Distance to the site's neighbours and change in volume per atom of point defects in crystals that contain germanium from calculation

Below are the calculated distance to the site's neighbours and change in volume per atom of 10 point defects in crystals that contain germanium. All values come from PBE calculations in the unnamed plane-wave code.

```
crystal	crystal structure	defect	mean distance to neighbours (Å)	change in volume (%)
Ni7PdSi4Ge4	Pm	25% In	2.67	3.0
Cu2GeSe3	Imm2	In-doped, cell of 30 atoms	2.64	1.1
SiGe2Pb	Pmn2_1	25% Bi	2.82	1.0
ScFeGe	P-62m	Cr-doped, cell of 27 atoms	2.59	0.9
Ti3VSi2Ge2	Pmmm	25% Al, −1.6% biaxial strain in the (001) plane	2.79	0.8
SiGe6	C2/m	Ga-doped, cell of 28 atoms	2.46	0.1
CoNiGe2	Pmc2_1	25% Fe, +2% biaxial strain in the (100) plane	2.58	-0.2
WSiGe	Pmmn	Re-doped, cell of 24 atoms	2.70	-0.3
ZnGeN2	P3m1	Fe-doped, cell of 36 atoms	2.00	-0.5
Pt4Si3Ge	Pm	Cu-doped, cell of 32 atoms	2.70	-0.6
```

Ni7PdSi4Ge4 with 25% In shows the largest change in volume per atom in the table, 3.0 %, while Cu-doped Pt4Si3Ge shows the smallest, −0.6 %. In this table, the distance to the site's neighbours and the change in volume per atom show no clear relation. For Ni7PdSi4Ge4 with 25% In and In-doped Cu2GeSe3, the distance to the site's neighbours is 2.67 Å and 2.64 Å, nearly the same, whereas the change in volume per atom is 3.0 % and 1.1 %.